We calculate the volumes per atom of 18 crystals of three elements. We use PBEsol and run the calculations in VASP. The table below shows the results. Mean atomic mass is a property of the formula. It is not an output of the calculations.

| crystal | mean atomic mass (u) | volume per atom (Å³) |
|---|---|---|
| CaSiH6 (P4/mmm) | 9.3 | 6.98 |
| Al3GaO6 (R3) | 24.7 | 8.83 |
| AlGa3O6 (R3) | 33.2 | 9.42 |
| Ti2HC (R-3m) | 27.2 | 9.71 |
| SnSiO4 (Cmmm) | 35.1 | 9.94 |
| ScAl7N8 (P3m1) | 21.6 | 10.88 |
| CCl2F2 (I4/mmm) | 24.2 | 12.40 |
| YScO3 (P6_3/mmc) | 36.4 | 13.30 |
| ZnCdO2 (P3m1) | 52.4 | 13.96 |
| Be3GeS4 (P-43m) | 28.5 | 16.05 |
| AgHgF3 (cubic perovskite) | 73.1 | 17.67 |
| LaRuSi3 (I4mm) | 64.8 | 17.71 |
| Ti2TeSe (P-3m1) | 75.6 | 18.88 |
| Mg2GeSe3 (P-3m1) | 59.7 | 20.92 |
| BiBrO (P4/nmm) | 101.6 | 20.95 |
| Ga8Sb5P3 (R3m) | 78.7 | 25.22 |
| MgPbS3 (cubic perovskite) | 65.5 | 26.28 |
| BeAsI5 (P4/mmm) | 102.6 | 28.31 |

BeAsI5 has the largest volume per atom in the table, at 28.31 Å³. CaSiH6 has the smallest, at 6.98 Å³. As a rule, a higher mean atomic mass comes with a larger volume per atom. The rule is a tendency, not a law.

An exception is AlGa3O6 against CCl2F2: AlGa3O6 has the higher mean atomic mass of the two (33.2 u against 24.2 u), yet its volume per atom of 9.42 Å³ is smaller than that of CCl2F2 (12.40 Å³). Group the crystals. Those that contain aluminium (3 of them) average 9.71 Å³ in volume per atom. The remaining ones average 17.22 Å³. A similar mean atomic mass does not mean a similar volume per atom. LaRuSi3 has 64.8 u and MgPbS3 has 65.5 u, but the volume per atom is 17.71 Å³ for LaRuSi3 and 26.28 Å³ for MgPbS3.